Densities of states near the Fermi level of crystals of four elements

The following table gives densities of states near the Fermi level for 9 crystals of four elements, as calculated by GPAW at the revPBE level. Structure relaxation was carried out with PBEsol prior to the calculations reported here. The mean atomic mass listed for each crystal follows directly from its formula.

| crystal | structure | mean atomic mass (u) | DOS within 0.2 eV of the Fermi level (states/eV per atom) |
|---|---|---|---|
| TiTaNb2Ru4 | Amm2 | 102 | 0.9 |
| HfRuWN3 | I4mm | 84 | 0.5 |
| GePbCO | R3m | 77 | 0.1 |
| NbWAsP3 | Cm | 74 | 0.4 |
| BaFe2AsP | I4mm | 71 | 0.6 |
| ZrHfTiN3 | Imm2 | 60 | 0.4 |
| BaSrRh2O6 | P4/mmm | 53 | 1.1 |
| TiVSi2Ge2 | C2 | 50 | 0.4 |
| Li4CuAsF3 | P6/mmm | 25 | 0.5 |

No clear dependence of mean atomic mass on density of states near the Fermi level is apparent in these data. Of all entries, BaSrRh2O6 has the highest density of states near the Fermi level, at 1.1 states/eV per atom, and GePbCO the lowest, at 0.1 states/eV per atom. Not all of these crystals are necessarily makeable. The calculations do not address this, and some crystals exist only on paper.